Calculated maximum atomic spin moment, distance to the site's neighbours and maximum gap near the Fermi level for point defects in crystals that contain strontium

Using VASP and PBE, we determined the maximum atomic spin moment, distance to the site's neighbours and maximum gap near the Fermi level of 7 point defects in crystals that contain strontium. The table summarizes these results.

| crystal | crystal structure | defect | max. spin moment of an atom (μB) | mean distance to neighbours (Å) | max. gap near the Fermi level (eV) |
|---|---|---|---|---|---|
| Ba2SrTi3O9 | P3m1 | Fe-doped, cell of 30 atoms | 3.16 | 1.869 | 0.81 |
| Sr3Ti2O7 | I4/mmm | 14.3% N | 0.49 | 2.019 | 0.88 |
| SrMgF4 | Cmc2_1 | Na-doped, cell of 24 atoms | 0.14 | 2.248 | 6.72 |
| SrCl2 | fluorite | S-doped, cell of 24 atoms | 0.44 | 3.064 | 4.35 |
| KSrVO4 | Pnma | Y-doped, cell of 28 atoms | 0.50 | 2.473 | 3.57 |
| SrZrO3 | Pnma | 25% Na | 0.12 | 2.820 | 3.72 |
| SrCu2O2 | I4_1/amd | 25% N | 0.23 | 1.811 | 1.29 |

Of the crystals listed, Na-doped SrMgF4 had the largest maximum gap near the Fermi level (6.72 eV) and Fe-doped Ba2SrTi3O9 the smallest (0.81 eV). In general, a larger maximum atomic spin moment went together with a smaller maximum gap near the Fermi level, although not in every case. The comparison of Na-doped SrMgF4 with SrZrO3 with 25% Na ran counter to this: a maximum atomic spin moment of 0.14 μB against 0.12 μB came with a maximum gap near the Fermi level of 6.72 eV against 3.72 eV, so the maximum gap near the Fermi level of Na-doped SrMgF4 was larger.